## Data on crystals that contain silicon: maximum zone-centre phonon frequency without LO shift and Poisson's ratio

For each of 14 crystals that contain silicon, the table gives the maximum zone-centre phonon frequency without LO shift and Poisson's ratio as calculated with PBEsol in VASP 6.6.1.

| crystal | structure | max. phonon at Γ, no LO shift (cm⁻¹) | Poisson's ratio |
|---|---|---|---|
| RuMoSi | half-Heusler | 314.96 | 0.3428 |
| VWSi2Ge2 | P4/mmm | 388.00 | 0.1772 |
| Si7Ge8Sn | P-4m2 | 399.11 | 0.2213 |
| MoSiGe | P4/nmm | 399.78 | 0.1730 |
| Ni2Si | I4/mmm | 416.13 | 0.3782 |
| TaSiGe | P4/nmm | 444.67 | 0.2251 |
| Si7Sn | P-43m | 473.28 | 0.2431 |
| NiRuSiGe | Pmn2_1 | 475.82 | 0.2779 |
| LiSiBS4 | I-4 | 662.07 | 0.2796 |
| Si7C | Pmm2 | 697.72 | 0.2367 |
| Si3GeC2 | Cc | 758.73 | 0.1932 |
| SiGeP2O | Cc | 832.10 | 0.1333 |
| ZrSi2GeO8 | C2/m | 849.28 | 0.2708 |
| LaNbSi2O8 | I-4m2 | 1031.15 | 0.3373 |

Within this set of crystals, the Poisson's ratio cannot be read off from the maximum zone-centre phonon frequency without LO shift.